### Results for crystals of three elements, density and mean nearest-neighbour distance

I calculated the density and mean nearest-neighbour distance of 7 crystals of three elements with PBEsol in Quantum ESPRESSO. The results are in the table. The mean atomic mass column comes from the formula, not from the calculations.

| crystal | structure | mean atomic mass (u) | density (g/cm³) | mean nearest-neighbour distance (Å) |
|---|---|---|---|---|
| TiAl3N4 | P-43m | 23.1 | 3.519 | 1.914 |
| Cd2HgS3 | Cmc2_1 | 86.9 | 5.766 | 2.528 |
| ScBiO3 | cubic perovskite | 60.4 | 7.723 | 2.176 |
| Ge2SnN4 | I-42d | 45.7 | 6.128 | 1.882 |
| CrTlF3 | cubic perovskite | 62.7 | 7.214 | 2.254 |
| Ga3Sb2As | P3m1 | 87.9 | 5.503 | 2.545 |
| AlAuO3 | C2/c | 54.4 | 7.996 | 1.939 |

- In most cases, the crystal with the larger mean nearest-neighbour distance also has the higher mean atomic mass.
- An exception is TiAl3N4: its mean nearest-neighbour distance is larger than that of Ge2SnN4 (1.914 Å against 1.882 Å), yet its mean atomic mass is lower (23.1 u against 45.7 u).
- TiAl3N4 and AlAuO3 show that a similar mean nearest-neighbour distance need not mean a similar mean atomic mass: 1.914 Å and 1.939 Å, but 23.1 u and 54.4 u.
- The mean nearest-neighbour distance is largest for Ga3Sb2As (2.545 Å) and smallest for Ge2SnN4 (1.882 Å).